Table of mean nearest-neighbour distance, density of states near the Fermi level and formation energy for crystals of four elements

PW91 calculations in SIESTA gave the mean nearest-neighbour distance, density of states near the Fermi level and formation energy listed here for 9 crystals of four elements. Unlike the other columns, the mean atomic mass is taken from the formula.

| crystal | structure | mean atomic mass (u) | mean nearest-neighbour distance (Å) | DOS within 0.2 eV of the Fermi level (states/eV per atom) | formation energy (eV/atom) |
|---|---|---|---|---|---|
| BaAl2SnO6 | P4/mmm | 40.60 | 2.0430 | 0.303 | -2.30 |
| Ti4VCN4 | R3m | 31.04 | 2.1082 | 0.466 | -1.73 |
| Sr2TiNbO6 | P4/mmm | 41.20 | 2.1472 | 0.200 | -3.20 |
| Cs2AuPtO6 | Fm-3m | 75.39 | 2.2120 | 1.249 | -0.49 |
| Ni2Pd2Si3Ge | Pm | 60.89 | 2.3661 | 0.320 | -0.42 |
| Cs2SiSnO4 | P-3m1 | 59.58 | 2.4480 | 0.391 | -1.29 |
| Ga3In2Sb4P | R3m | 95.68 | 2.6592 | 0.084 | -0.12 |
| Cu2Ag3AuSn2 | Pm | 110.64 | 2.7999 | 0.277 | 0.05 |
| La2GaAgAu4 | R-3m | 155.41 | 2.9250 | 0.525 | -0.57 |

No clear trend connects density of states near the Fermi level with formation energy in this table. Cs2AuPtO6 has the highest density of states near the Fermi level in the table, 1.249 states/eV per atom, and Ga3In2Sb4P the lowest density of states near the Fermi level, 0.084 states/eV per atom. The density of states near the Fermi level averages 0.684 states/eV per atom among the 3 crystals that contain gold and 0.294 states/eV per atom among the rest.

Calculations of this kind do not show whether all of these crystals can be made, and some exist only on paper.